## Computed substitution energy, distance to the site's neighbours and change in volume per atom across point defects in crystals that contain silicon

The table below lists the substitution energy, distance to the site's neighbours and change in volume per atom of 9 point defects in crystals that contain silicon, calculated with PBEsol in GPAW 26.7.0.

```
crystal   crystal structure                                                                  defect  substitution energy (eV)  mean distance to neighbours (Å)  change in volume (%)
Si4GeC3               P-43m                                               N-doped, cell of 32 atoms                    -4.708                             1.93                -5.727
SiPbC2                P-4m2                                              Sb-doped, cell of 32 atoms                    -0.033                             2.14                -0.561
Si5Ge2Sn               P3m1                                              Ga-doped, cell of 32 atoms                     0.044                             2.40                 0.157
Co4Si3Ge                 R3                                              Ni-doped, cell of 32 atoms                     0.091                             2.55                 0.208
MoSiGe                 I4mm                                              Ta-doped, cell of 27 atoms                     0.226                             2.68                 0.905
Si3Ge                  Amm2  As-doped, +0.75% biaxial strain in the (11-20) plane, cell of 32 atoms                     0.349                             2.44                -0.217
SiGe3                  P3m1                                              Sb-doped, cell of 36 atoms                     0.785                             2.61                 1.595
Si2GeSn               P-4m2       Bi-doped, +2% biaxial strain in the (001) plane, cell of 32 atoms                     1.000                             2.69                 0.374
Si4GeC                 P3m1      In-doped, −2% biaxial strain in the (0001) plane, cell of 24 atoms                     1.099                             2.51                 1.908
```

- Change in volume per atom and substitution energy tend to rise together here, with some exceptions.
- Compare Ni-doped Co4Si3Ge with As-doped Si3Ge. The change in volume per atom of Ni-doped Co4Si3Ge is larger (0.208 % against -0.217 %), yet its substitution energy (0.091 eV) is lower than that of As-doped Si3Ge (0.349 eV).
- Mean change in volume per atom: -1.460 % for the 3 crystals that contain carbon, 0.504 % for all others.

The defects are neutral, and their energies are for atoms exchanged with the pure elements.